Crystals of three elements: calculated minimum optical phonon frequency, maximum zone-centre phonon frequency without LO shift and shear modulus

Using VASP 6.6.1, I obtained the minimum optical phonon frequency, maximum zone-centre phonon frequency without LO shift and shear modulus of 17 crystals of three elements at the PBE level. These calculated values are listed in the table.

```
crystal   structure  min. optical phonon at Γ (cm⁻¹)  max. phonon at Γ, no LO shift (cm⁻¹)  shear modulus (GPa)
NbSi2O6        C222                             39.2                                1092.8                   23
SnSiO4       C222_1                             55.1                                1023.5                   17
GeSnO4        I-4m2                            128.7                                 753.4                   60
Al3BN4        P-43m                            333.9                                 752.2                  146
HfWO4          P2_1                            109.3                                 738.3                   95
Sc5AlN6        C2/m                            159.3                                 656.3                  151
InCu3O2        R-3m                             53.7                                 594.2                    8
Al4GaP5       I-4m2                             87.2                                 466.8                   48
Si3Ge2Sn       Imm2                             65.0                                 438.4                   47
Ti4Si3Ge       P2/m                             86.0                                 378.6                   56
VCoP2      P6_3/mmc                            130.2                                 373.6                   93
Zn2AlNi3     P4/mmm                            119.3                                 322.3                   49
In2SeS2          C2                             50.1                                 303.8                   20
AlRu2W      Heusler                            139.9                                 301.8                   47
Ag4SeS         Amm2                             31.2                                 295.3                    8
K2InTl        F-43m                             61.1                                 123.0                    6
KTlBr2        P-3m1                             30.0                                 117.4                    6
```

The shear modulus and the minimum optical phonon frequency broadly go together in this table. A higher shear modulus usually comes with a higher minimum optical phonon frequency. This does not hold for NbSi2O6 and K2InTl. Although NbSi2O6 has the higher shear modulus (23 GPa against 6 GPa), its minimum optical phonon frequency (39.2 cm⁻¹) is lower than that of K2InTl (61.1 cm⁻¹). I find a mean shear modulus of 88 GPa for the 5 crystals that contain aluminium, and of 37 GPa for the rest.